Calculated defect formation energy and outward shift of the neighbours for molybdenum vacancies

All 10 molybdenum vacancies in the table were calculated in VASP 6.6.1 with PBE+D3(BJ), and the defect formation energy and outward shift of the neighbours given are the resulting values.

```
crystal     crystal structure                                                     defect  defect formation energy (eV)  mean outward shift of neighbours (Å)
TiMo3S8                 P-6m2                 Mo vacancy (site 2 of 2), cell of 35 atoms                         6.942                                  0.05
Mo2SeS3                  P3m1                 Mo vacancy (next to 6 S), cell of 23 atoms                         6.893                                  0.00
Mo4TeSe4S3                 Pm  Mo vacancy (next to 3 S, 2 Se and 1 Te), cell of 23 atoms                         4.709                                  0.00
WMoSe2S2                 P3m1        Mo vacancy (next to 3 S and 3 Se), cell of 35 atoms                         5.753                                 -0.01
WMoSeS3                  P3m1        Mo vacancy (next to 3 S and 3 Se), cell of 35 atoms                         5.741                                 -0.03
WMoTe2S2                 P3m1        Mo vacancy (next to 3 S and 3 Te), cell of 35 atoms                         3.889                                 -0.04
Mo2TeS3                  P3m1        Mo vacancy (next to 3 S and 3 Te), cell of 23 atoms                         3.914                                 -0.07
Mo2TeSeS2                P3m1        Mo vacancy (next to 3 S and 3 Te), cell of 23 atoms                         3.939                                 -0.07
WMoTe2Se2                P3m1                               Mo vacancy, cell of 23 atoms                         3.883                                 -0.07
Mo4Se3S5                 P3m1                 Mo vacancy (site 2 of 4), cell of 35 atoms                         5.194                                 -0.11
```

The outward shift of the neighbours and the defect formation energy go roughly together in this table, in that a larger outward shift of the neighbours usually comes with a higher defect formation energy. Comparing the Mo vacancy in WMoTe2S2 and the Mo vacancy in Mo4Se3S5 shows an exception. The outward shift of the neighbours is larger for the Mo vacancy in WMoTe2S2 (-0.04 Å) than for the Mo vacancy in Mo4Se3S5 (-0.11 Å). The defect formation energy, however, is lower for the Mo vacancy in WMoTe2S2 (3.889 eV) than for the Mo vacancy in Mo4Se3S5 (5.194 eV). The outward shift of the neighbours ranges from -0.11 Å for the Mo vacancy in Mo4Se3S5 up to 0.05 Å for the Mo vacancy in TiMo3S8.

The defects are neutral, and their energies are for atoms exchanged with the pure elements.